# Crystals of space group Cmmm: density and volume per atom

The following table collects the calculated density and volume per atom of 9 crystals of space group Cmmm. The calculations were carried out in GPAW at the PBEsol+D3(BJ)+ATM level. The mean atomic mass is determined by the formula alone and requires no calculation.

| crystal | mean atomic mass (u) | density (g/cm³) | volume per atom (Å³) |
|---|---|---|---|
| TaW | 182.39 | 18.73 | 16.17 |
| WMo | 139.90 | 15.28 | 15.20 |
| NbW | 138.37 | 14.36 | 16.00 |
| TiW | 115.85 | 12.67 | 15.18 |
| NbRu | 96.99 | 10.76 | 14.97 |
| CuPd | 84.98 | 10.86 | 12.99 |
| Ge | 72.63 | 6.79 | 17.75 |
| TiNb | 70.39 | 7.17 | 16.29 |
| TiSi | 37.98 | 4.63 | 13.63 |

Of all crystals listed, TaW has the highest density (18.73 g/cm³) and TiSi the lowest (4.63 g/cm³). Crystals with a higher mean atomic mass tend to have a higher density as well. Of NbRu and CuPd, it is NbRu that has the higher mean atomic mass (96.99 u, against 84.98 u for CuPd). Its density, however, is lower: 10.76 g/cm³ against 10.86 g/cm³. The mean density is 15.26 g/cm³ over the 4 crystals that contain tungsten and 8.04 g/cm³ over the remaining ones.